For 12 films that contain lead, the mean nearest-neighbour distance and surface energy were calculated with MACE-MPA-0 using MACE 0.3.16. The results are collected in the following table.

| crystal | crystal structure | film | mean nearest-neighbour distance (Å) | surface energy (J/m²) |
|---|---|---|---|---|
| MgPb(001) | Pmma | 5.3 Å | 3.192 | 0.4 |
| GePbSe2(110) | P4/mmm | 9.0 Å | 2.867 | 0.2 |
| CdRh2Pb3(110) | Fmm2 | 5.0 Å | 2.731 | 0.6 |
| PbTe(001) | rock salt | 9.8 Å | 3.199 | 0.2 |
| SiPbC2(11-20) | P3m1 | 6.8 Å | 1.993 | 0.7 |
| TlPbI3(110) | Cmcm | 17.5 Å | 3.222 | 0.1 |
| SiGe2Pb(11-20) | P3m1 | 6.3 Å | 2.485 | 0.6 |
| MgPbSeS(11-20) | R3m | 8.0 Å | 2.580 | 0.3 |
| Pb6Te5Se(10-10) | P-3m1 | 3.9 Å | 2.973 | 0.3 |
| Si3Ge3PbC(010) | Cm | 7.7 Å | 2.186 | 0.6 |
| Pb5Te2Se3(100) | C2/m | 19.4 Å | 3.019 | 0.3 |
| Mg2Pb(111) | antifluorite | 12.0 Å | 2.929 | 0.4 |

Among the entries, TlPbI3(110) has the largest mean nearest-neighbour distance, at 3.222 Å, and SiPbC2(11-20) has the smallest mean nearest-neighbour distance, at 1.993 Å. The surface energy and the mean nearest-neighbour distance show a broad tendency to run in opposite directions. Crystals with a higher surface energy mostly have a smaller mean nearest-neighbour distance. A counterexample is provided by MgPb(001) and GePbSe2(110). The former has the higher surface energy, 0.4 J/m² as opposed to 0.2 J/m², but the larger mean nearest-neighbour distance, 3.192 Å as opposed to 2.867 Å.